Density of states near the Fermi level, distance to the site's neighbours and substitution energy of zinc-doped crystals

Calculated density of states near the Fermi level, distance to the site's neighbours and substitution energy are tabulated for 9 zinc-doped crystals. Calculations were done with PBE in the unnamed code.

```
crystal      crystal structure                                                               defect  DOS within 0.4 eV of the Fermi level (states/eV per atom)  mean distance to neighbours (Å)  substitution energy (eV)
Ag6SnSb                   Pmm2                                           Zn-doped, cell of 32 atoms                                                        0.3                           2.9428                      0.07
Mn2HgSn                   Pmmm                                           Zn-doped, cell of 32 atoms                                                        0.7                           2.8672                     −0.23
Ti2AlGa                   Pmmm                                           Zn-doped, cell of 32 atoms                                                        0.8                           2.8196                      0.39
ZrSi2                     Cmcm  Zn-doped, +1.2% biaxial strain in the (001) plane, cell of 30 atoms                                                        0.2                           2.7589                      0.29
TiSiGe                    F222                                           Zn-doped, cell of 36 atoms                                                        0.4                           2.7303                      0.63
Al3Cu2PtIr2               Cmm2                                           Zn-doped, cell of 32 atoms                                                        0.4                           2.7015                      0.21
TiPt3Si4                    Pm                                           Zn-doped, cell of 32 atoms                                                        0.5                           2.6879                      0.40
Pt3IrSi4                    Pm                                           Zn-doped, cell of 32 atoms                                                        0.2                           2.6503                      0.31
Al4CoAg                   R-3m                                           Zn-doped, cell of 24 atoms                                                        0.5                           2.6059                      0.94
```

The highest substitution energy is found for Zn-doped Al4CoAg (0.94 eV), the lowest for Zn-doped Mn2HgSn (−0.23 eV). A higher substitution energy mostly goes with a smaller distance to the site's neighbours here. Compare Zn-doped Ti2AlGa (substitution energy 0.39 eV, distance to the site's neighbours 2.8196 Å) with Zn-doped Al3Cu2PtIr2 (substitution energy 0.21 eV, distance to the site's neighbours 2.7015 Å). Zn-doped Ti2AlGa has the higher substitution energy, yet the larger distance to the site's neighbours. A further exception is found for Zn-doped TiSiGe and Zn-doped Pt3IrSi4: Zn-doped TiSiGe has the higher substitution energy (0.63 eV against 0.31 eV), yet its distance to the site's neighbours is larger than that of Zn-doped Pt3IrSi4 (2.7303 Å against 2.6503 Å).